## Values of formation energy, net spin moment per atom and volume per atom for crystals that contain oxygen

The following 12 crystals that contain oxygen are shown with formation energy, net spin moment per atom and volume per atom. The calculations used PBE+U and were run in VASP 6.6.1.

| crystal | structure | formation energy (eV/atom) | net moment per atom (μB) | volume per atom (Å³) |
|---|---|---|---|---|
| MgMn3NiO8 | R-3m | -1.95 | 0.00 | 11.23 |
| MnCo4SbO8 | C2/m | -1.63 | 0.29 | 11.48 |
| Mn4InO8 | P6_3mc | -1.91 | 1.15 | 11.74 |
| BaSr4V5O15 | P4/mmm | -2.88 | 0.20 | 12.12 |
| Co3Cu4SbO8 | R-3m | -1.23 | 0.17 | 12.17 |
| YV3AgO8 | P3m1 | -2.39 | 0.23 | 12.44 |
| Ca3CoRe2O9 | Cmcm | -2.41 | 0.21 | 12.45 |
| Cr2BiSbO6 | R3 | -1.97 | 0.60 | 12.56 |
| Cd3FeGe2O8 | Pmc2_1 | -1.77 | 0.29 | 13.74 |
| Lu2CoO4 | Pnma | -3.25 | 0.00 | 13.88 |
| SrMnBiO4 | C2 | -2.14 | 0.57 | 15.03 |
| Na6Mn2O5 | P4_2/mnm | -1.52 | 0.00 | 16.15 |

No clear link between volume per atom and net spin moment per atom appears in these data.

Whether every crystal here can be made is not shown by such calculations. Some exist only on paper.